### Volume per atom, density of states near the Fermi level and formation energy of crystals that contain zirconium

The table lists 14 crystals that contain zirconium with their volume per atom, density of states near the Fermi level and formation energy. All values were calculated with PBEsol in Quantum ESPRESSO.

```
crystal             volume per atom (Å³)  DOS within 0.2 eV of the Fermi level (states/eV per atom)  formation energy (eV/atom)
Ca2ZrTaO6 (P4/mmm)                  13.2                                                      0.189                       −3.03
Zr2HfNb2N5 (Immm)                   11.2                                                      0.391                       −1.66
ZrCd3 (Cu3Au type)                  20.5                                                      0.789                       −0.14
ZrHfC2 (I4_1/amd)                   12.5                                                      0.139                       −0.98
ZrMoTe8 (P422)                      28.8                                                      0.285                       −0.34
ZrNbC2 (R-3m)                       11.8                                                      0.314                       −0.82
ZrTe (rock salt)                    24.4                                                      0.979                       −0.56
ZrHf3N4 (C2/m)                      11.5                                                      0.305                       −1.96
Zr2HfN3 (Immm)                      11.6                                                      0.317                       −1.97
Zr3HfC3N (R3m)                      12.4                                                      0.159                       −1.24
ZrTiSiGe (Pm)                       16.5                                                      0.278                       −0.83
Zr2Ti2C3N (R-3m)                    11.2                                                      0.245                       −1.13
ZrCuSi2 (P4/nmm)                    15.1                                                      0.406                       −0.62
ZrAs (rock salt)                    19.8                                                      0.493                       −1.15
```

Split the table in two. The 5 crystals that contain nitrogen have a mean volume per atom of 11.6 Å³. The remaining ones average 18.1 Å³. The volume per atom and the formation energy tend to rise together. A larger volume per atom usually comes with a higher formation energy. Zr2Ti2C3N and Ca2ZrTaO6 are a counterexample. With 13.2 Å³ against 11.2 Å³, Ca2ZrTaO6 has the larger volume per atom. But its formation energy is lower: −3.03 eV/atom, against −1.13 eV/atom for Zr2Ti2C3N.